# Table of lattice parameter a and band gap for crystals with the half-Heusler structure

The table lists the lattice parameter a and band gap of 14 crystals with the half-Heusler structure. All values were calculated with r2SCAN+rVV10 in VASP.

| crystal | a (Å) | band gap (eV) |
|---|---|---|
| LiZnP | 5.6902 | 1.524 |
| TiPtGe | 5.9380 | 1.102 |
| TaFeSb | 5.9058 | 1.085 |
| NbFeBi | 6.0312 | 0.848 |
| TiPdGe | 5.9076 | 0.758 |
| NbFeSb | 5.9112 | 0.752 |
| TiNiGe | 5.6108 | 0.724 |
| CePdSn | 6.6593 | 0.223 |
| ZnAgN | 5.4148 | 0.000 |
| LiInSn | 6.4620 | 0.000 |
| ZnCuN | 5.0614 | 0.000 |
| YPdSn | 6.5937 | 0.000 |
| InAuSn | 6.6013 | 0.000 |
| RuWSi | 5.7897 | 0.000 |

The series TiNiGe 0.724 eV, TiPdGe 0.758 eV, TiPtGe 1.102 eV follows one group of the periodic table downward. Each step raises the band gap. In this table, the band gap does not follow the lattice parameter a in any clear way. Split the table into the 4 crystals that contain tin and the others. The mean band gap is 0.056 eV in the first group. It is 0.679 eV in the second.